Computed density and volume per atom for a set of crystals of space group Amm2

Listed below are the density and volume per atom of 13 crystals of space group Amm2, as obtained from calculations at the PBE level with SIESTA. It should be added that the mean atomic mass follows from the formula alone and is not an outcome of the calculations.

\begin{tabular}{lrrr}
\hline
crystal & mean atomic mass (u) & density (g/cm³) & volume per atom (Å³) \\
\hline
Au4SnPbP4 & 124 & 9.568 & 21.480 \\
Au4GePbP4 & 119 & 9.385 & 21.084 \\
Au4SiPbP4 & 115 & 9.075 & 20.988 \\
La2PdSi6 & 61 & 4.929 & 20.688 \\
WMo & 140 & 14.480 & 16.043 \\
Ru2W3Mo & 142 & 15.191 & 15.478 \\
Ti4Cu3Ag & 61 & 6.717 & 15.142 \\
ZrWO5 & 51 & 5.774 & 14.587 \\
ZrHfCo4SiGe3 & 75 & 8.596 & 14.516 \\
TiPN3 & 24 & 3.065 & 13.097 \\
YCoC2 & 43 & 5.904 & 12.084 \\
CaTiO3 & 27 & 3.773 & 11.967 \\
Hf3Nb5C2N6 & 69 & 10.081 & 11.407 \\
\hline
\end{tabular}

A positive relation between volume per atom and mean atomic mass is apparent. Crystals whose volume per atom is larger generally have a higher mean atomic mass, though not in every case. One departure from the trend concerns Au4GePbP4 and Ru2W3Mo. With 21.084 Å³ against 15.478 Å³, Au4GePbP4 has the larger volume per atom, but its mean atomic mass (119 u) is lower than that of Ru2W3Mo (142 u). The 3 crystals that contain lead have a mean volume per atom of 21.184 Å³, compared with 14.501 Å³ for the remaining ones.

It should be kept in mind that such calculations do not show whether every one of these crystals can be synthesised. Some are known only on paper.